### Calculated values for crystals of space group Cm, minimum direct gaps

Using HSEsol in VASP, we computed the minimum direct gaps of 13 crystals of space group Cm. The table summarizes what came out. Before these calculations, all structures had been relaxed with PBEsol. Do not count the mean atomic mass among the computed results. It is fixed by the formula.

```
crystal     minimum direct gap (eV)  mean atomic mass (u)
Sc2GaInO6                      4.41                    37
Sc2HfSiO7                      6.56                    37
Na3Cu5O4                       2.25                    38
Zr3GeO8                        5.62                    40
Si2Ge                          1.06                    43
Sb6C5O5                        0.62                    54
Si2Sn                          0.50                    58
GaIn3N4                        1.01                    59
Ge3TeSeS                       0.55                    76
GeAs2Te2S2                     0.34                    77
GaIn4Sb2P3                     0.24                    87
MgZn3Te4                       2.15                    91
SnPb5Se3S3                     0.40                   124
```

The table shows an inverse tendency between minimum direct gap and mean atomic mass. A larger minimum direct gap mostly comes with a lower mean atomic mass. When MgZn3Te4 and Si2Sn are compared, the tendency is reversed: MgZn3Te4 has the larger minimum direct gap, 2.15 eV against 0.50 eV, yet its mean atomic mass is higher, 91 u against 58 u. Averaged over the 5 crystals that contain oxygen, the minimum direct gap is 3.89 eV, compared with 0.78 eV for the remaining crystals. The minimum direct gap spans a range from 0.24 eV for GaIn4Sb2P3 up to 6.56 eV for Sc2HfSiO7.